The Young's modulus and net spin moment per atom of 7 crystals that contain magnesium were computed with the unnamed code, using PBEsol, and are shown in the following table.

| crystal | structure | Young's modulus (GPa) | net moment per atom (μB) |
|---|---|---|---|
| SrEuMg4Sb4 | P2/m | 68 | 0.7 |
| MgFeF4 | Cmmm | 92 | 0.7 |
| MgFeO2 | P4/mmm | 153 | 0.7 |
| MgMnCu4Si2S8 | Pm | 78 | 0.3 |
| Mg2VO3 | Immm | 290 | 0.0 |
| Mg2VO3 | C2/m | 286 | 0.0 |
| Mg2NiO3 | Immm | 277 | 0.0 |

No crystal in the table exceeds the Young's modulus of Mg2VO3 (Immm), which is 290 GPa, and none falls below that of SrEuMg4Sb4, which is 68 GPa. As a rule, the net spin moment per atom is smaller where the Young's modulus is higher, though the rule is not strict. One exception is MgFeO2. Its Young's modulus is higher than that of MgMnCu4Si2S8 (153 GPa against 78 GPa), and still its net spin moment per atom, at 0.7 μB, is larger than that of MgMnCu4Si2S8, at 0.3 μB. The mean Young's modulus is 252 GPa for the 4 crystals that contain oxygen and 79 GPa for all others.